**Crystals of space group R3m: transverse speed of sound, longitudinal speed of sound, elastic constant C33 and elastic constant C44**

The table lists transverse speed of sound, longitudinal speed of sound, elastic constant C33 and elastic constant C44 for 8 crystals of space group R3m. All values were calculated with MACE-MPA-0 in MACE 0.3.16.

| crystal | transverse speed of sound (km/s) | longitudinal speed of sound (km/s) | C33 (GPa) | C44 (GPa) |
|---|---|---|---|---|
| Mn2TeSe | 1.78 | 3.57 | 66 | 11 |
| Cd4SnTeS4 | 1.86 | 3.80 | 88 | 25 |
| ZnAlSbSe | 2.22 | 4.17 | 99 | 20 |
| NbWSiC | 2.46 | 5.03 | 229 | 56 |
| SrZrO2 | 2.56 | 5.37 | 189 | 32 |
| KNbO3 | 2.59 | 5.55 | 188 | 26 |
| Hf2Ti2N3 | 3.28 | 6.12 | 401 | 68 |
| Al8P7N | 3.86 | 7.79 | 190 | 37 |

The highest elastic constant C33 belongs to Hf2Ti2N3, at 401 GPa. The lowest belongs to Mn2TeSe, at 66 GPa. The trend is positive. A higher elastic constant C33 usually comes with a higher elastic constant C44. ZnAlSbSe and Cd4SnTeS4 form an exception. ZnAlSbSe has a higher elastic constant C33 (99 GPa against 88 GPa). Its elastic constant C44 is lower all the same (20 GPa against 25 GPa).